Table of band gaps for crystals that contain potassium

With G0W0@PBEsol in VASP 6.6.1, the band gaps were calculated for 13 crystals that contain potassium, and the table collects the results. The geometries come from an earlier relaxation with PBEsol. Unlike the other columns, the mean atomic mass is fixed by the formula alone.

```
crystal       structure  band gap (eV)  mean atomic mass (u)
K2TaBiO6          Fm-3m           1.87                    56
KScTe2             R-3m           1.89                    85
K2AlInTe4         I-42m           2.16                    91
KYTe2              R-3m           2.23                    96
KSbS2              C2/c           2.37                    56
KLaTe2             R-3m           2.47                   108
KLiS2          P6_3/mmc           3.17                    28
KNbO3               R3m           3.53                    36
KYS2               R-3m           3.71                    48
K2Se       antifluorite           3.73                    52
RbKTiCl6          F-43m           4.70                    43
CsKNiF6           F-43m           5.28                    38
K2MgH4           I4/mmm           5.69                    15
```

Crystals with a larger band gap tend to have a lower mean atomic mass. A counterexample is KLaTe2, whose band gap of 2.47 eV is larger than the 1.87 eV of K2TaBiO6, while its mean atomic mass, 108 u, is higher than the 56 u found for K2TaBiO6. The mean band gap is 2.19 eV for the 4 crystals that contain tellurium and 3.78 eV for all others.